I ran 13 crystals of two elements through VASP at the LAK level. The table gives their minimum direct gaps. The structures were relaxed first, with r2SCAN. These calculations used them as they were. The mean atomic mass only depends on the formula. It isn't one of the calculated values.

```
crystal            mean atomic mass (u)  minimum direct gap (eV)
MgF2 (rutile)                        21                      8.0
HfO2 (I4_1/amd)                      70                      5.5
ZrO2 (Pbcn)                          41                      5.0
MgO (zinc blende)                    20                      4.5
Nb2O5 (Pbam)                         38                      3.1
GaN (wurtzite)                       42                      2.7
BaC2 (I4/mmm)                        54                      2.7
AlAs (wurtzite)                      51                      2.6
PbS (P6_3mc)                        120                      1.4
PbS (rock salt)                     120                      1.1
Cs2Te3 (Cmc2_1)                     130                      1.0
OsSi (P2_13)                        109                      0.8
RuSb2 (Pnnm)                        115                      0.7
```

- There is a rough inverse trend. A higher mean atomic mass mostly comes with a smaller minimum direct gap.
- Nb2O5 and HfO2 are a counterexample. With 70 u against 38 u, HfO2 has the higher mean atomic mass. But its minimum direct gap is larger: 5.5 eV, against 3.1 eV for Nb2O5.
- There is a further exception in PbS (P6_3mc) and OsSi. PbS (P6_3mc) has the higher mean atomic mass (120 u against 109 u), but its minimum direct gap of 1.4 eV is larger than the 0.8 eV of OsSi.
- Group the crystals by whether they contain oxygen. The 4 that do have a mean minimum direct gap of 4.5 eV. The others come to 2.3 eV.